Computed volume per atom and shear modulus for crystals that contain tellurium

Using SevenNet-0 in SevenNet, volume per atom and shear modulus were calculated for 11 crystals that contain tellurium, and the table gives the results.

```
crystal    structure  volume per atom (Å³)  shear modulus (GPa)
Hf2Te2SeS       C2/m                28.049                 12.3
CuBiTe2         R-3m                27.097                 13.1
ZnTe          P6_422                26.682                 14.1
CdPbTeSe         R3m                29.082                 14.8
Mg4TeSe3          Cm                28.661                 15.3
NbTeO           Cmmm                18.799                 21.0
Sc2GeTe4        Cmme                29.692                 21.0
Zr6TiTe2       P-62m                22.399                 25.9
LaYTe2O2        Aea2                22.517                 27.5
MoTeO6          P4mm                14.176                 89.3
MoTeO6        P4/mmm                14.074                106.1
```

In most cases, the volume per atom is smaller where the shear modulus is higher. Compare Sc2GeTe4 with CuBiTe2: Sc2GeTe4 has the higher shear modulus, 21.0 GPa against 13.1 GPa, and still its volume per atom (29.692 Å³) is larger than that of CuBiTe2 (27.097 Å³). Sc2GeTe4 shows the largest volume per atom here (29.692 Å³), MoTeO6 (P4/mmm) the smallest (14.074 Å³).